# Crystals that contain sulfur: band gaps

We calculated the band gaps of 6 crystals that contain sulfur. The method was Hartree-Fock, and the program was VASP 6.6.1. The atomic positions and cell shapes were taken from a prior HSE06+D3 relaxation. Unlike the other columns, the mean atomic mass is not computed. It is fixed by the composition.

| crystal | structure | band gap (eV) | mean atomic mass (u) |
|---|---|---|---|
| Bi4Te3SeS2 | Cm | 5.2 | 136 |
| Bi2Te2S | R-3m | 5.2 | 141 |
| Bi2TeSeS | C2/m | 5.4 | 131 |
| Bi4TeSe3S2 | Cm | 5.4 | 126 |
| Bi2Se2S | R-3m | 5.6 | 122 |
| ZrS2 | CdI2 type | 7.9 | 52 |

In this table, the band gap mostly falls as the mean atomic mass rises. A few crystals may depart from this.